For 6 crystals of two elements, the density and volume per atom were calculated with PBE in VASP 6.6.1 and are given below. The mean atomic mass is not a result of the calculations. It follows from the formula.

| crystal | structure | density (g/cm³) | mean atomic mass (u) | volume per atom (Å³) |
|---|---|---|---|---|
| AlP | P4_2/mnm | 2.2 | 29.0 | 21.9 |
| Mg7Cl | Fm-3m | 1.8 | 25.7 | 23.3 |
| BeHg | R-3m | 10.6 | 104.8 | 16.4 |
| Zn2S | P4/mmm | 3.0 | 54.3 | 29.6 |
| KCl2 | R-3m | 1.9 | 36.7 | 31.6 |
| Ta2H | F-43m | 10.7 | 121.0 | 18.7 |

In the table, BeHg has the smallest volume per atom, 16.4 Å³, and KCl2 the largest, 31.6 Å³. A higher density mostly goes with a smaller volume per atom. Zn2S and AlP do not follow this: Zn2S has the higher density (3.0 g/cm³ against 2.2 g/cm³), but its volume per atom is larger (29.6 Å³ against 21.9 Å³). Why is Zn2S denser than AlP with more volume per atom? Its atoms are heavier on average, 54.3 u against 29.0 u.

Densities from PBE are usually slightly low, because its volumes are usually slightly large.